This covers 8 crystals that contain carbon. For each one the table gives effective electron mass and formation energy, calculated with r2SCAN in VASP.

```json
[
  {"crystal": "CaMgC2O6", "structure": "R-3", "electron mass (mₑ)": 1.844, "formation energy (eV/atom)": -2.362},
  {"crystal": "Ca2HgC3N6", "structure": "C2/m", "electron mass (mₑ)": 1.333, "formation energy (eV/atom)": -0.574},
  {"crystal": "ZrSi3C4", "structure": "P3m1", "electron mass (mₑ)": 1.178, "formation energy (eV/atom)": -0.216},
  {"crystal": "CuTeCN", "structure": "P6_3mc", "electron mass (mₑ)": 0.668, "formation energy (eV/atom)": 0.299},
  {"crystal": "Si2CO6", "structure": "C222", "electron mass (mₑ)": 0.539, "formation energy (eV/atom)": -2.266},
  {"crystal": "Si7SnC8", "structure": "R3m", "electron mass (mₑ)": 0.536, "formation energy (eV/atom)": -0.143},
  {"crystal": "Ca7MgC16", "structure": "Fmmm", "electron mass (mₑ)": 0.496, "formation energy (eV/atom)": -0.112},
  {"crystal": "GeSn6C5", "structure": "P31m", "electron mass (mₑ)": 0.059, "formation energy (eV/atom)": 0.697}
]
```

Of all these crystals, CaMgC2O6 has the largest effective electron mass and GeSn6C5 the smallest. The values are 1.844 mₑ and 0.059 mₑ. There is a rough inverse trend. A higher formation energy mostly comes with a smaller effective electron mass. ZrSi3C4 and Si2CO6 go against this. ZrSi3C4 has the higher formation energy of the two (−0.216 eV/atom against −2.266 eV/atom), but its effective electron mass is larger: 1.178 mₑ against 0.539 mₑ.

One caveat: some of these crystals exist only on paper. Whether all of them can be made is not shown by these calculations.